What the table holds is the mean nearest-neighbour distance and minimum direct gap of 15 films with (11-20) faces, and every value comes from a WC calculation run in SIESTA 5.4.2.

| crystal | crystal structure | film | mean nearest-neighbour distance (Å) | minimum direct gap (eV) |
|---|---|---|---|---|
| Sn2SbCl(11-20) | R-3m | 4.5 Å | 2.81 | 0.20 |
| MgGeSb2(11-20) | P3m1 | 4.4 Å | 2.63 | 0.93 |
| CsBiBrF5(11-20) | – | 8 Å, Br at the surface | 2.25 | 1.32 |
| CsBiF6(11-20) | – | 8 Å, F at the surface | 2.17 | 2.63 |
| K4NaCl5(11-20) | R-3m | 4.4 Å | 2.87 | 5.20 |
| CdZnS2(11-20) | R3m | 6.0 Å | 2.35 | 2.25 |
| ZnCdTeSe(11-20) | R3m | 6.6 Å | 2.53 | 1.71 |
| BaAgAs(11-20) | P6_3/mmc | 9.1 Å | 2.80 | 0.57 |
| LaOF(11-20) | R-3m | 8.0 Å | 2.36 | 4.30 |
| CsBiClF5(11-20) | – | 8 Å, Cl at the surface | 2.23 | 1.76 |
| MgZn2N2(11-20) | P-3m1 | 6.6 Å | 1.90 | 0.82 |
| LuScBiSb(11-20) | R3m | 4.3 Å | 2.85 | 0.76 |
| In2PN(11-20) | P3m1 | 7.8 Å | 2.23 | 0.76 |
| CaHgI2F2(11-20) | R-3m | 7.8 Å | 2.45 | 2.33 |
| SrCuSb(11-20) | P6_3/mmc | 6.7 Å | 2.76 | 0.26 |

- There is no obvious connection in this table between the mean nearest-neighbour distance of a crystal and its minimum direct gap.
- If we look down the minimum direct gap column, K4NaCl5(11-20) has the largest minimum direct gap, 5.20 eV, while Sn2SbCl(11-20) has the smallest minimum direct gap, 0.20 eV.
- The 4 crystals that contain antimony have a mean minimum direct gap of 0.54 eV, and the rest a mean of 2.15 eV.